This section reports the formation energy, maximum atomic spin moment and volume per atom of 7 crystals that contain caesium. The values were computed at the PBE+U level using VASP. Calculations of this kind do not show whether all of these crystals can be made. Some of them exist only on paper.

```json
[
  {"crystal": "Cs2HfCo3F12", "structure": "R-3m", "formation energy (eV/atom)": -3.054, "max. spin moment of an atom (μB)": 2.79, "volume per atom (Å³)": 17.68},
  {"crystal": "CsNb2CrO7", "structure": "Pmc2_1", "formation energy (eV/atom)": -2.679, "max. spin moment of an atom (μB)": 3.01, "volume per atom (Å³)": 14.74},
  {"crystal": "CsV4O8", "structure": "Cm", "formation energy (eV/atom)": -2.461, "max. spin moment of an atom (μB)": 1.86, "volume per atom (Å³)": 12.30},
  {"crystal": "CsVWO6", "structure": "Imma", "formation energy (eV/atom)": -2.331, "max. spin moment of an atom (μB)": 0.00, "volume per atom (Å³)": 14.98},
  {"crystal": "CsBaMnO3", "structure": "Cmce", "formation energy (eV/atom)": -2.198, "max. spin moment of an atom (μB)": 3.83, "volume per atom (Å³)": 20.04},
  {"crystal": "CsKCrO3", "structure": "Cmce", "formation energy (eV/atom)": -1.952, "max. spin moment of an atom (μB)": 1.91, "volume per atom (Å³)": 21.75},
  {"crystal": "Cs2RbVO3", "structure": "P2_1/c", "formation energy (eV/atom)": -1.835, "max. spin moment of an atom (μB)": 1.79, "volume per atom (Å³)": 24.10}
]
```

Where the formation energy is higher, the volume per atom is mostly larger too. The tendency does not hold for CsV4O8 and Cs2HfCo3F12. Of the two, CsV4O8 has the higher formation energy, at -2.461 eV/atom compared with -3.054 eV/atom. Its volume per atom, however, is smaller: 12.30 Å³ compared with 17.68 Å³.